The table below lists the formation energy and Young's modulus of 10 crystals that contain niobium, as I calculated them with MACE-MPA-0 in MACE.

```
crystal               formation energy (eV/atom)  Young's modulus (GPa)
HfTa2NbGa2Co6 (P3m1)                       −0.32                 167.28
HfTa2NbN4 (P2/m)                           −1.16                 169.91
NbFeCoSi (F-43m)                           −0.37                 202.89
Ta4NbVN6 (P3)                              −0.97                 219.34
Nb2Co7 (C2/m)                              −0.12                 223.63
Ta2NbCN2 (Pm)                              −0.72                 226.29
Nb2Al5Ga (C222)                            −0.42                 272.67
ScNbB2 (Pmc2_1)                            −0.60                 279.69
TaNb2AsP2 (Cm)                             −0.83                 286.86
NbW5 (Cmmm)                                −0.04                 345.64
```

I see no clear relation between the formation energy and the Young's modulus in this table. I split the table into the 3 crystals that contain nitrogen and the others. The mean formation energy is −0.95 eV/atom for the first group and −0.39 eV/atom for the second. No crystal here has a formation energy above that of NbW5 (−0.04 eV/atom) or below that of HfTa2NbN4 (−1.16 eV/atom).